### Minimum direct gaps of crystals of two elements: calculated values

Listed below are 12 crystals of two elements with their minimum direct gaps, calculated in Elk 10.4.9 at the PBE level. The crystal structures were relaxed beforehand with PBEsol. The mean atomic mass is taken from the formula, not calculated.

| crystal | structure | minimum direct gap (eV) | mean atomic mass (u) |
|---|---|---|---|
| PbS | rock salt | 0.30 | 119.63 |
| RuSi | P2_13 | 0.33 | 64.58 |
| TiC | zinc blende | 0.42 | 29.94 |
| SiGe | P3m1 | 0.48 | 50.36 |
| Si7Ge | I-42m | 0.67 | 33.65 |
| SnO2 | P4_2/nmc | 1.07 | 50.24 |
| Y2O3 | P6/mmm | 2.21 | 45.16 |
| ZnO | rock salt | 2.31 | 40.69 |
| SrTe | rock salt | 2.42 | 107.61 |
| MgS | rock salt | 3.82 | 28.18 |
| CaF2 | P4/mmm | 5.78 | 26.02 |
| CaF2 | rutile | 6.95 | 26.02 |

Crystals with a higher mean atomic mass tend to have a smaller minimum direct gap. Compared with TiC, SrTe has a higher mean atomic mass (107.61 u against 29.94 u) but a minimum direct gap that is larger (2.42 eV against 0.42 eV). This pair runs against the tendency.